Calculated data: mean nearest-neighbour distance and density of 9 crystals of space group R32. Method: PBEsol. Program: GPAW 26.7.0. Mean atomic mass does not depend on the calculations. The formula fixes it.

```
crystal    mean atomic mass (u)  mean nearest-neighbour distance (Å)  density (g/cm³)
SrHfAl2O6                 41.61                                1.959            6.764
Mg3S2                     27.41                                2.545            2.206
SrTiAl2O6                 28.54                                1.910            4.691
CdPbO3                    73.52                                2.188            8.809
SrZrAl2O6                 32.88                                1.959            5.334
PbTiO3                    60.61                                2.044            7.498
Cu5As                     65.44                                2.561            8.868
Ru5Mo3                    99.15                                2.490           11.494
Pb5Sb                    192.96                                3.432           10.993
```

There is a tendency here. Crystals with a higher density usually have a higher mean atomic mass. Compare Cu5As with CdPbO3. Cu5As has the higher density (8.868 g/cm³ against 8.809 g/cm³), but its mean atomic mass is lower (65.44 u against 73.52 u). Density ranges from 2.206 g/cm³ for Mg3S2 to 11.494 g/cm³ for Ru5Mo3.